# Volume per atom, formation energy and density of states near the Fermi level for a set of crystals of three elements

The table lists the volume per atom, formation energy and density of states near the Fermi level of 16 crystals of three elements, calculated with TPSS in VASP 6.6.1.

```json
[
  {"crystal": "Zr4CN3", "structure": "Pm-3m", "volume per atom (Å³)": 12.33, "formation energy (eV/atom)": -1.6885, "DOS within 0.2 eV of the Fermi level (states/eV per atom)": 0.294},
  {"crystal": "Hf2TeN2", "structure": "P-3m1", "volume per atom (Å³)": 16.38, "formation energy (eV/atom)": -1.4934, "DOS within 0.2 eV of the Fermi level (states/eV per atom)": 0.119},
  {"crystal": "Ta2NbN3", "structure": "P-6", "volume per atom (Å³)": 11.52, "formation energy (eV/atom)": -1.1988, "DOS within 0.2 eV of the Fermi level (states/eV per atom)": 0.107},
  {"crystal": "ZrMoN2", "structure": "P-3m1", "volume per atom (Å³)": 11.14, "formation energy (eV/atom)": -0.9014, "DOS within 0.2 eV of the Fermi level (states/eV per atom)": 0.300},
  {"crystal": "TaAlN", "structure": "P4/nmm", "volume per atom (Å³)": 13.13, "formation energy (eV/atom)": -0.5943, "DOS within 0.2 eV of the Fermi level (states/eV per atom)": 0.364},
  {"crystal": "NiPd5Ge3", "structure": "Amm2", "volume per atom (Å³)": 14.48, "formation energy (eV/atom)": -0.5315, "DOS within 0.2 eV of the Fermi level (states/eV per atom)": 0.238},
  {"crystal": "Ru3MoSi2", "structure": "P4/mmm", "volume per atom (Å³)": 13.14, "formation energy (eV/atom)": -0.5130, "DOS within 0.2 eV of the Fermi level (states/eV per atom)": 0.392},
  {"crystal": "Ru3WSi2", "structure": "P4/mmm", "volume per atom (Å³)": 13.18, "formation energy (eV/atom)": -0.5049, "DOS within 0.2 eV of the Fermi level (states/eV per atom)": 0.369},
  {"crystal": "TiAl2Mo", "structure": "Pmmm", "volume per atom (Å³)": 15.45, "formation energy (eV/atom)": -0.3102, "DOS within 0.2 eV of the Fermi level (states/eV per atom)": 0.547},
  {"crystal": "In4Au3Sn2", "structure": "P-3m1", "volume per atom (Å³)": 24.58, "formation energy (eV/atom)": -0.1621, "DOS within 0.2 eV of the Fermi level (states/eV per atom)": 0.359},
  {"crystal": "MgAgSn", "structure": "half-Heusler", "volume per atom (Å³)": 22.89, "formation energy (eV/atom)": -0.1405, "DOS within 0.2 eV of the Fermi level (states/eV per atom)": 0.352},
  {"crystal": "In5Ni4Cu", "structure": "P4/m", "volume per atom (Å³)": 15.38, "formation energy (eV/atom)": -0.0891, "DOS within 0.2 eV of the Fermi level (states/eV per atom)": 0.365},
  {"crystal": "InIrBi", "structure": "half-Heusler", "volume per atom (Å³)": 23.36, "formation energy (eV/atom)": 0.0052, "DOS within 0.2 eV of the Fermi level (states/eV per atom)": 0.451},
  {"crystal": "In2Ni3Au", "structure": "P6/mmm", "volume per atom (Å³)": 16.64, "formation energy (eV/atom)": 0.0061, "DOS within 0.2 eV of the Fermi level (states/eV per atom)": 0.799},
  {"crystal": "SiSnAs2", "structure": "I-42d", "volume per atom (Å³)": 23.84, "formation energy (eV/atom)": 0.0628, "DOS within 0.2 eV of the Fermi level (states/eV per atom)": 0.088},
  {"crystal": "Si4GeSn3", "structure": "P2", "volume per atom (Å³)": 25.95, "formation energy (eV/atom)": 0.1507, "DOS within 0.2 eV of the Fermi level (states/eV per atom)": 0.029}
]
```

The largest volume per atom is found for Si4GeSn3, the smallest volume per atom for ZrMoN2. In most cases the formation energy is higher where the volume per atom is larger.

Hf2TeN2 deviates from this trend: its volume per atom (16.38 Å³) exceeds that of Ru3MoSi2 (13.14 Å³), yet its formation energy (-1.4934 eV/atom) is lower than that of Ru3MoSi2 (-0.5130 eV/atom). Mean volume per atom: 24.31 Å³ for the 4 crystals that contain tin, 14.68 Å³ for the rest. Volume per atom is almost the same for Hf2TeN2 and In2Ni3Au (16.38 Å³, 16.64 Å³), whereas their formation energy values are -1.4934 eV/atom and 0.0061 eV/atom.